## Calculated density, maximum atomic spin moment, mean nearest-neighbour distance and formation energy of crystals of space group R-3 that contain oxygen

Here are 8 crystals of space group R-3 that contain oxygen with their density, maximum atomic spin moment, mean nearest-neighbour distance and formation energy. Every value was computed with r2SCAN+rVV10, and the runs were done in the unnamed plane-wave code. Calculations like these don't tell us whether all of these crystals can actually be made, and some of them exist only on paper.

| crystal | density (g/cm³) | max. spin moment of an atom (μB) | mean nearest-neighbour distance (Å) | formation energy (eV/atom) |
|---|---|---|---|---|
| La2MnCdO6 | 7.04 | 2.6 | 2.0272 | -2.8495 |
| MnFeC2O6 | 3.92 | 4.3 | 1.4590 | -1.6188 |
| La2MnZnO6 | 7.03 | 2.6 | 2.0133 | -2.9777 |
| FeCuC2O6 | 4.28 | 3.8 | 1.4489 | -1.3720 |
| ZnFeC2O6 | 4.28 | 3.5 | 1.4504 | -1.5355 |
| La2ScFeO6 | 6.25 | 3.9 | 2.0909 | -3.3424 |
| La2MgMnO6 | 6.53 | 2.6 | 2.0117 | -3.2731 |
| CaLa2MnO6 | 6.05 | 2.6 | 2.0307 | -3.2514 |

The formation energy spans from -3.3424 eV/atom for La2ScFeO6 up to -1.3720 eV/atom for FeCuC2O6. The formation energy and the mean nearest-neighbour distance pull in opposite directions. A higher formation energy usually means a smaller mean nearest-neighbour distance. Compare La2MnCdO6 with La2MgMnO6: the formation energy is higher for La2MnCdO6 (-2.8495 eV/atom against -3.2731 eV/atom), while the mean nearest-neighbour distance is larger (2.0272 Å against 2.0117 Å).